# Calculated density of states near the Fermi level and maximum atomic spin moment of films that contain nickel

Here we compare 9 films that contain nickel by their density of states near the Fermi level and maximum atomic spin moment. The values are not measured but calculated, with LDA in FLEUR. Before these calculations, the structures were relaxed with PBE.

```
crystal       crystal structure                     film  DOS within 0.2 eV of the Fermi level (states/eV per atom)  max. spin moment of an atom (μB)
FeNi(010)                P4/mmm                    7.2 Å                                                       1.38                              2.87
NiPd(11-20)                R-3m                    8.1 Å                                                       1.88                              0.90
NiRu3(10-10)                  –   9 Å, Ni at the surface                                                       1.59                              0.00
NiPt(100)                     –   9 Å, Pt at the surface                                                       1.83                              0.81
Fe2CoNi(001)               Cmcm                    6.2 Å                                                       1.03                              2.82
Ni2PtRu(100)                  –   9 Å, Ru at the surface                                                       1.96                              0.64
Cr5Ni2(001)                   –  10 Å, Ni at the surface                                                       1.34                              0.00
Ni2H(11-20)                R-3m                    6.4 Å                                                       1.27                              0.44
MnAl2Ni(110)             P4/mmm                    9.9 Å                                                       0.58                              2.72
```

The density of states near the Fermi level and the maximum atomic spin moment of these crystals do not appear to be related in any clear way.